Calculated effective hole mass, band gap and mean nearest-neighbour distance for crystals of space group Cm

For 8 crystals of space group Cm, the effective hole mass, band gap and mean nearest-neighbour distance were calculated with PBE+D3(BJ) in CP2K 2026.2. The results are given below. The mean atomic mass is computed from the formula and is not an output of the calculations.

```
crystal,hole mass (mₑ),band gap (eV),mean atomic mass (u),mean nearest-neighbour distance (Å)
Al2Ga3InN6,0.60,1.83,38.5,1.935
Al2AsP,0.34,1.46,40.0,2.386
Al4As3P,0.27,1.42,45.5,2.408
Al4SbAs2P,0.25,0.90,51.3,2.434
Ga2AsP,0.15,0.99,61.3,2.390
AlInBAs3,0.12,0.36,62.9,2.251
GaAlSb2,0.10,0.32,85.1,2.663
MgZn2CdTe4,0.23,1.10,97.2,2.689
```

At 1.83 eV, the band gap of Al2Ga3InN6 is the largest in the set. The band gap of GaAlSb2, 0.32 eV, is the smallest. There is a positive tendency: where the effective hole mass is larger, the band gap is usually larger. One exception is Al4SbAs2P compared with Ga2AsP. Its effective hole mass of 0.25 mₑ exceeds the 0.15 mₑ of Ga2AsP, while its band gap of 0.90 eV is smaller than the 0.99 eV of Ga2AsP.